## Calculated effective electron mass and band gap of crystals that contain gold

For 8 crystals that contain gold, the effective electron mass and band gap given below were calculated at the PBEsol level using Quantum ESPRESSO. The values of mean atomic mass derive from the composition, not from the calculations.

```
crystal,mean atomic mass (u),electron mass (mₑ),band gap (eV)
LaAuO2 (Pnnm),92,0.39,2.12
LiLa4AuO8 (Cmmm),63,1.25,1.76
LiAuO (Cmme),73,0.47,1.13
Al2AgAuO4 (C2/m),53,0.65,1.02
Na6InAuS4 (R-3),48,0.83,0.93
Zr2CoAuSn2 (R3m),113,1.17,0.85
TiGaAu (half-Heusler),105,0.69,0.65
LiCo2AuO4 (C2/m),48,0.60,0.31
```

Of all entries, the effective electron mass is largest for LiLa4AuO8, at 1.25 mₑ, and smallest for LaAuO2, at 0.39 mₑ. Within this set, the effective electron mass shows no consistent dependence on the band gap.